## On the mean nearest-neighbour distance and density of crystals that contain hafnium

Calculations with PBEsol in SIESTA 5.4.2 were made for 8 crystals that contain hafnium, and the mean nearest-neighbour distance and density obtained from them are listed below. The mean atomic mass listed in the table followed from the formula alone, not from the calculations.

| crystal | structure | mean atomic mass (u) | mean nearest-neighbour distance (Å) | density (g/cm³) |
|---|---|---|---|---|
| Hf2In5 | P4/mbm | 133 | 3.030 | 9.692 |
| HfNbGe4 | F222 | 94 | 2.672 | 9.296 |
| HfN | rock salt | 96 | 2.253 | 13.970 |
| ZrHf5N6 | C2/m | 89 | 2.244 | 12.836 |
| Hf2SiGeO8 | C2/m | 49 | 1.877 | 7.647 |
| Hf4CN3 | Pm-3m | 96 | 2.264 | 13.732 |
| HfGe2N4 | I-42d | 54 | 1.902 | 7.773 |
| ZrHfC2 | P-6m2 | 73 | 2.314 | 9.766 |

The mean nearest-neighbour distance ranged from 1.877 Å for Hf2SiGeO8 to 3.030 Å for Hf2In5. In most cases, a crystal with a larger mean nearest-neighbour distance than another also had a higher mean atomic mass. An exception was found in ZrHfC2 and HfN. Although the mean nearest-neighbour distance was larger for ZrHfC2 (2.314 Å) than for HfN (2.253 Å), the mean atomic mass of ZrHfC2 was lower: 73 u against 96 u.